Results for antimony-doped crystals: change in volume per atom and distance to the site's neighbours

The change in volume per atom and distance to the site's neighbours of 9 antimony-doped crystals were computed with PET-OMAD-S. UPET was used for all runs, and the table shows the results.

| crystal | crystal structure | defect | change in volume (%) | mean distance to neighbours (Å) |
|---|---|---|---|---|
| TaNbW2C4 | P3m1 | Sb-doped, cell of 32 atoms | 1.36 | 2.298 |
| NiMoP | P-62m | Sb-doped, cell of 27 atoms | 3.35 | 2.389 |
| Si4Ge2SnC3 | R3m | Sb-doped, cell of 40 atoms | 1.46 | 2.483 |
| Ni4Si3Ge | R3 | Sb-doped, cell of 32 atoms | 2.75 | 2.602 |
| Na2Ge3P3 | C2/m | Sb-doped, cell of 48 atoms | 1.42 | 2.646 |
| Ge4Sn | R3m | Sb-doped, cell of 30 atoms | 0.49 | 2.646 |
| Ge11Pb | P3m1 | Sb-doped, cell of 48 atoms | −0.11 | 2.649 |
| Hg2TeS | R3m | Sb-doped, cell of 28 atoms | −0.64 | 2.701 |
| CuAg5Sn2 | Pm | Sb-doped, cell of 32 atoms | 0.47 | 2.946 |

At the top of the range in change in volume per atom is Sb-doped NiMoP, with 3.35 %. At the bottom is Sb-doped Hg2TeS, with −0.64 %. Crystals with a larger change in volume per atom mostly have a smaller distance to the site's neighbours. Compare Sb-doped Ni4Si3Ge with Sb-doped TaNbW2C4. The change in volume per atom is 2.75 % for Sb-doped Ni4Si3Ge and 1.36 % for Sb-doped TaNbW2C4. The distance to the site's neighbours is 2.602 Å for Sb-doped Ni4Si3Ge and 2.298 Å for Sb-doped TaNbW2C4, so it is larger for the crystal with the larger change in volume per atom.